Volumes per atom across crystals that contain indium

The table lists the volumes per atom of 10 crystals that contain indium, which we calculate with WC in ABINIT 10.8.3. We take the mean atomic mass from the formula, so it does not depend on the calculations.

\begin{tabular}{lrr}
\hline
crystal & mean atomic mass (u) & volume per atom (Å³) \\
\hline
Sc2InN3 (I4/mmm) & 41.1 & 11.69 \\
LiInPtSn (F-43m) & 108.9 & 17.97 \\
InN (rock salt) & 64.4 & 12.59 \\
LiInTe2 (P3m1) & 94.2 & 29.23 \\
InCl (rock salt) & 75.1 & 30.71 \\
In3BN4 (P3m1) & 51.4 & 13.22 \\
AlInP2 (P3m1) & 50.9 & 22.84 \\
InBN2 (P3m1) & 38.4 & 10.44 \\
MgIn (P4/mmm) & 69.6 & 22.61 \\
GaIn3N4 (P3m1) & 58.8 & 14.53 \\
\hline
\end{tabular}

With 30.71 Å³, InCl tops the table in volume per atom, and InBN2 comes last with 10.44 Å³. Crystals with a larger volume per atom tend to have a higher mean atomic mass as well, although the trend is not strict.

Compared with InN, AlInP2 has a larger volume per atom (22.84 Å³ against 12.59 Å³) but a lower mean atomic mass (50.9 u against 64.4 u), contrary to the trend. Another exception involves InCl and LiInPtSn. The volume per atom of InCl is larger, at 30.71 Å³ compared with 17.97 Å³, but its mean atomic mass of 75.1 u is lower than the 108.9 u of LiInPtSn.